We list 15 crystals that contain nickel in the table below. Each row shows the mean nearest-neighbour distance, formation energy and Fermi velocity of one crystal. These values were computed with PW91 in SIESTA.

| crystal | mean nearest-neighbour distance (Å) | formation energy (eV/atom) | mean Fermi velocity (×10⁵ m/s) |
|---|---|---|---|
| Al2NiRu (P4/mmm) | 2.56 | −0.7100 | 5.2 |
| AlNiCuPt (F-43m) | 2.58 | −0.4374 | 6.4 |
| GaNiCuPd (F-43m) | 2.57 | −0.3000 | 5.6 |
| ZnNiCuPd (F-43m) | 2.56 | −0.2371 | 7.1 |
| AlNiCuAu (F-43m) | 2.62 | −0.2121 | 7.8 |
| InNiCuPd (F-43m) | 2.68 | −0.1553 | 6.0 |
| FeNi3 (Cmmm) | 2.48 | −0.0461 | 2.9 |
| Fe2Ni (I4/mmm) | 2.51 | −0.0346 | 3.7 |
| FeNi (R-3m) | 2.52 | −0.0134 | 3.5 |
| Fe2Ni (CdI2 type) | 2.52 | 0.0267 | 3.1 |
| NiCu2 (I4/mmm) | 2.51 | 0.0271 | 4.4 |
| Ni2CuIr (Pmmm) | 2.57 | 0.0505 | 1.9 |
| NiW (P4/mmm) | 2.67 | 0.0584 | 3.8 |
| NiCu (P4/mmm) | 2.49 | 0.0661 | 2.8 |
| Ni3Pd (Cmmm) | 2.56 | 0.0728 | 2.4 |

In most cases, the crystal with the higher Fermi velocity has the lower formation energy. Compare AlNiCuAu with Al2NiRu. The Fermi velocity is higher for AlNiCuAu (7.8 ×10⁵ m/s against 5.2 ×10⁵ m/s). The formation energy is higher for AlNiCuAu (−0.2121 eV/atom against −0.7100 eV/atom). This runs against the tendency. The Fermi velocity ranges from 1.9 ×10⁵ m/s for Ni2CuIr to 7.8 ×10⁵ m/s for AlNiCuAu.